For 11 crystals that contain selenium, the following table gives the band gaps. These values come from calculations with PBE+D3(BJ), carried out in CP2K. The mean atomic mass requires no calculation of the crystal at all, since it follows from the formula.

```
crystal             mean atomic mass (u)  band gap (eV)
CdHgTeSe (P3m1)                    129.9           0.00
GeSe2 (C2/c)                        76.9           0.75
K5AgSe3 (P-62m)                     60.0           1.18
CdSe (P3_221)                       95.7           0.46
AlGaIn2Se3S (P3m1)                  74.4           0.80
Cd3Te2Se (P3m1)                    111.9           0.28
In2Se (I4/mmm)                     102.9           0.00
Al2Tl2Se3S (P3m1)                   91.5           0.46
BiSe3 (R3m)                        111.5           0.00
GaInSeS (P3m1)                      73.9           0.54
CdSe (NiAs type)                    95.7           0.00
```

Crystals with a higher mean atomic mass tend to have a smaller band gap, although this is a tendency rather than a strict rule. Cd3Te2Se and CdSe (NiAs type) run against this tendency. Cd3Te2Se has the higher mean atomic mass (111.9 u against 95.7 u), while its band gap of 0.28 eV is larger than the 0.00 eV of CdSe (NiAs type). Averaged over the 4 crystals that contain cadmium, the band gap comes to 0.18 eV. The remaining crystals give a mean of 0.53 eV.

It is worth remembering that PBE+D3(BJ) usually gives band gaps that are smaller than those measured.